## Table of elastic constant C13, elastic constant C44 and Debye temperature, crystals that contain mercury

The table lists 12 crystals that contain mercury with their elastic constant C13, elastic constant C44 and Debye temperature, calculated with LDA in CP2K.

```
crystal     structure  C13 (GPa)  C44 (GPa)  elastic Debye temperature (K)
CaCdHg6S8       P-42m      56.64      17.84                         160.20
KHgSb        P6_3/mmc       8.87      10.74                         169.96
Cd2HgTe3         P3m1      31.51      12.63                         153.34
ZnHgSe2        P6_3mc      44.34      18.73                         194.93
ZnHgS2         P6_3mc      53.94      21.91                         232.16
HgZnTe2          P3m1      31.84      15.74                         173.25
Ag2HgSnSe4      I-42m      53.93      21.72                         167.18
Cd2Hg2SeS3       P3m1      46.16      13.95                         180.67
Hg5Se2S3          R3m      45.47      12.68                         156.44
ZnHgSeS           R3m      49.58      19.66                         208.31
HgGeTeSe       P4/mmm      34.29      16.82                         215.62
Hg5TeSe4        I-4m2      49.25      21.11                         144.08
```

A tendency is seen for the elastic constant C13 to be higher in crystals whose elastic constant C44 is higher. Hg5TeSe4 and CaCdHg6S8 run against this. Hg5TeSe4 has the higher elastic constant C44 (21.11 GPa against 17.84 GPa), but its elastic constant C13, 49.25 GPa, is lower than the 56.64 GPa of CaCdHg6S8.